### Calculated density and volume per atom of crystals of space group Imm2

Below are 8 crystals of space group Imm2. Their density and volume per atom were calculated with PET-OMAD-S. The program was UPET 0.3.1. Note the difference between the columns. The mean atomic mass follows from the formula, not from the calculations.

```
crystal      mean atomic mass (u)  density (g/cm³)  volume per atom (Å³)
In3BiTe4Se2                 122.2              7.2                28.368
Al2In3Sb3P2                  82.6              4.8                28.274
In3AsPN                      77.4              5.7                22.491
In5P3N2                      69.5              5.5                20.845
PdPtW                       161.8             18.2                14.767
Mg2Zn3O5                     32.5              4.6                11.851
HfTi2CN2                     52.4              8.5                10.287
GaB2N3                       22.2              5.0                 7.403
```

- Crystals with a higher mean atomic mass mostly have a larger volume per atom as well.
- The tendency does not hold for PdPtW and Al2In3Sb3P2. The mean atomic mass of PdPtW is 161.8 u, that of Al2In3Sb3P2 is 82.6 u. The volume per atom of PdPtW is 14.767 Å³, that of Al2In3Sb3P2 is 28.274 Å³, so it is smaller for PdPtW.
- 4 crystals in the table contain indium. Their mean volume per atom is 24.994 Å³. The mean for the others is 11.077 Å³.
- In3BiTe4Se2 has the largest volume per atom, with 28.368 Å³. GaB2N3 has the smallest, with 7.403 Å³.